This table collects calculated band gap and ionisation energy for 7 sheets that contain phosphorus. The calculations were carried out in VASP with HSE06. The crystal structures had already been relaxed with rev-vdW-DF2 before these calculations were done.

```
crystal,form,band gap (eV),ionisation energy (eV)
CdPSe3,single layer,2.38,6.25
CrPS4,2 layers,2.10,6.63
Ti2Tl2AsPSe10,single layer,1.75,6.16
GePbPBr,single layer,1.23,5.52
CrPSe4,2 layers,1.00,5.93
B3P2N,2 layers,0.86,4.75
BP,3 layers,0.56,5.47
```

There is a general tendency for the band gap to be larger where the ionisation energy is higher. One exception concerns CrPS4 and CdPSe3. The ionisation energy is higher for CrPS4 (6.63 eV) than for CdPSe3 (6.25 eV), while the band gap of CrPS4, at 2.10 eV, is smaller than that of CdPSe3, at 2.38 eV. The ionisation energy is highest for CrPS4, at 6.63 eV, and lowest for B3P2N, at 4.75 eV.